Density and lattice parameter c of crystals of space group P4mm

This entry covers 7 crystals of space group P4mm. Their density and lattice parameter c were calculated with r2SCAN, using the unnamed code. Mean atomic masses are taken from the formulas.

```
crystal,density (g/cm³),c (Å),mean atomic mass (u)
AlCoCuRu,8.5,5.772,62.63
PbTiO3,7.6,4.486,60.61
BaTiO3,6.0,4.113,46.64
TiPbSe3,5.7,5.944,98.40
BaTiSe3,5.4,5.190,84.42
TiPbS3,4.8,5.635,70.25
BaTiS3,4.1,4.916,56.28
```

The lattice parameter c ranges from 4.113 Å for BaTiO3 to 5.944 Å for TiPbSe3. Sorting by lattice parameter c roughly sorts by mean atomic mass in the same direction. The match is not exact. AlCoCuRu and BaTiSe3 do not fit the tendency. The lattice parameter c is 5.772 Å for AlCoCuRu and 5.190 Å for BaTiSe3. The mean atomic mass is 62.63 u for AlCoCuRu and 84.42 u for BaTiSe3, so the mean atomic mass of AlCoCuRu is lower. In the series BaTiO3 4.113 Å, BaTiS3 4.916 Å, BaTiSe3 5.190 Å, one element moves down its group of the periodic table. The lattice parameter c rises at each step. The mean lattice parameter c is 4.740 Å for the 3 crystals that contain barium. It is 5.459 Å for the remaining ones.